This table gives calculated values of maximum gap near the Fermi level, maximum atomic spin moment, outward shift of the neighbours and maximum shift of a host atom for 7 point defects in crystals that contain chromium. The calculations were done with r2SCAN in VASP.

| crystal | crystal structure | defect | max. gap near the Fermi level (eV) | max. spin moment of an atom (μB) | mean outward shift of neighbours (Å) | max. shift of a host atom (Å) |
|---|---|---|---|---|---|---|
| CrGeTe3 | – | Te-on-Cr antisite, sheet, cell of 30 atoms | 0.8 | 3.45 | 0.24 | 0.2 |
| CrFeO3 | R-3 | Cr vacancy, cell of 39 atoms | 0.5 | 4.03 | 0.16 | 0.2 |
| NaCrS2 | R-3m | Cr vacancy, cell of 27 atoms | 1.3 | 2.93 | 0.15 | 0.2 |
| CrGaO3 | R3c | Cr vacancy, cell of 39 atoms | 1.6 | 2.89 | 0.15 | 0.2 |
| NaCrO2 | R-3m | Na vacancy, cell of 27 atoms | 2.3 | 2.85 | 0.05 | 0.1 |
| MgCr2O4 | I4_1/amd | O vacancy, cell of 27 atoms | 1.8 | 3.03 | -0.04 | 0.1 |
| Cr2CoO4 | spinel | O vacancy, cell of 27 atoms | 1.1 | 2.86 | -0.06 | 0.2 |

Of the crystals in the table, the Cr vacancy in CrFeO3 has the largest maximum atomic spin moment, at 4.03 μB, and the Na vacancy in NaCrO2 has the smallest, at 2.85 μB. As a rule, crystals with a larger maximum atomic spin moment have a smaller maximum gap near the Fermi level, though there are exceptions. Compare the O vacancy in MgCr2O4 with the O vacancy in Cr2CoO4. Although the O vacancy in MgCr2O4 has the larger maximum atomic spin moment of the two (3.03 μB and 2.86 μB), its maximum gap near the Fermi level of 1.8 eV is larger than the 1.1 eV of the O vacancy in Cr2CoO4.